Calculations with LDA in VASP supply the effective electron mass and minimum direct gap of 12 crystals that contain copper, and these values make up the table below. Before these calculations, the structures were relaxed with a different method, r2SCAN. The mean atomic mass is given for reference. It is determined by the formula rather than by the calculations.

| crystal | electron mass (mₑ) | minimum direct gap (eV) | mean atomic mass (u) |
|---|---|---|---|
| CuCNO (Cm) | 1.55 | 2.625 | 26 |
| AlGaCu2O4 (Imm2) | 0.56 | 1.565 | 36 |
| Cu2B2SeS3 (C2) | 0.44 | 1.502 | 40 |
| ScGaCu2O4 (Imm2) | 0.61 | 1.498 | 38 |
| YCuTe2 (I-42d) | 0.94 | 1.274 | 102 |
| Hf2InCuO6 (R3) | 0.47 | 1.264 | 63 |
| ScCuTe2 (I-42d) | 1.21 | 1.141 | 91 |
| Cu2S (P4_32_12) | 0.25 | 0.820 | 53 |
| GaInCu2O4 (Imm2) | 0.46 | 0.657 | 47 |
| InCu7O4 (C2/m) | 0.18 | 0.590 | 52 |
| InCuSi2O6 (R3) | 0.36 | 0.567 | 33 |
| CaCu2SnSe3S (Cm) | 0.10 | 0.412 | 69 |

Of the crystals in the table, CuCNO has the largest minimum direct gap, at 2.625 eV, and CaCu2SnSe3S the smallest, at 0.412 eV. A larger minimum direct gap is generally accompanied by a larger effective electron mass in this table.

One exception is Cu2B2SeS3. Its minimum direct gap of 1.502 eV exceeds the 1.141 eV of ScCuTe2, while its effective electron mass, at 0.44 mₑ, is smaller than that of ScCuTe2, at 1.21 mₑ. Averaged over the 4 crystals that contain indium, the minimum direct gap is 0.769 eV. For the remaining crystals the mean is 1.355 eV.